Calculated bulk modulus, effective hole mass and shear modulus of crystals of space group P-4m2

The following table holds calculated bulk modulus, effective hole mass and shear modulus for 7 crystals of space group P-4m2. The calculations used PBEsol and were run in the unnamed code.

```
crystal      bulk modulus (GPa)  hole mass (mₑ)  shear modulus (GPa)
LiGa3As2Se2               50.36            0.21                 25.8
GaInAsP                   68.05            0.08                 36.4
Al3CuAs2Se2               72.72            0.35                 33.5
Ga2AsP                    76.84            0.14                 48.0
Al3AsP2                   81.84            0.32                 43.5
ZnSiP2                    93.43            0.27                 53.7
ZrTiCo2P2                190.36            1.09                 99.0
```

In most cases, where the bulk modulus is higher, the shear modulus is higher too. Compare Al3CuAs2Se2 and GaInAsP: the first has the higher bulk modulus, 72.72 GPa against 68.05 GPa, but its shear modulus is lower, 33.5 GPa against 36.4 GPa. The mean bulk modulus is 65.08 GPa for the 3 crystals that contain gallium and 109.59 GPa for the others. Of the crystals in the table, ZrTiCo2P2 has the highest bulk modulus, 190.36 GPa, and LiGa3As2Se2 the lowest bulk modulus, 50.36 GPa.